**Computed data for crystals that contain niobium: mean nearest-neighbour distance, maximum zone-centre phonon frequency without LO shift and minimum optical phonon frequency**

Listed below are the mean nearest-neighbour distance, maximum zone-centre phonon frequency without LO shift and minimum optical phonon frequency of 11 crystals that contain niobium. All values were calculated with PET-OMat-S in UPET.

| crystal | structure | mean nearest-neighbour distance (Å) | max. phonon at Γ, no LO shift (cm⁻¹) | min. optical phonon at Γ (cm⁻¹) |
|---|---|---|---|---|
| TiNb5CN5 | P4mm | 2.160 | 645 | 49.9 |
| NbZnNi2 | P4/mmm | 2.571 | 244 | 143.4 |
| NbCu | R-3m | 2.781 | 221 | 103.5 |
| Nb3AsP2 | Cc | 2.552 | 374 | 129.7 |
| TaNbAl2 | Heusler | 2.797 | 291 | 64.3 |
| TiNbSi | P-62m | 2.592 | 460 | 163.6 |
| TaNbBi2 | Imm2 | 2.885 | 198 | 73.9 |
| NbAl2Ru3 | Cmmm | 2.632 | 329 | 132.2 |
| Ba2NbFeO6 | Pmm2 | 2.163 | 662 | -94.5 |
| Hf3Nb4 | Fmm2 | 2.843 | 167 | -49.9 |
| TiNb3N4 | Pmm2 | 2.194 | 665 | 178.8 |

The mean nearest-neighbour distance ranges from 2.160 Å for TiNb5CN5 to 2.885 Å for TaNbBi2. Where the mean nearest-neighbour distance is larger, the maximum zone-centre phonon frequency without LO shift is mostly lower. One exception is NbAl2Ru3, whose mean nearest-neighbour distance (2.632 Å) is larger than that of NbZnNi2 (2.571 Å) while its maximum zone-centre phonon frequency without LO shift (329 cm⁻¹) is higher than that of NbZnNi2 (244 cm⁻¹). For NbZnNi2 and TiNbSi, the mean nearest-neighbour distance is almost the same (2.571 Å, 2.592 Å), while the maximum zone-centre phonon frequency without LO shift differs clearly (244 cm⁻¹, 460 cm⁻¹).

Phonon frequencies below zero in this table are imaginary frequencies. They indicate that the structure is not stable in this form.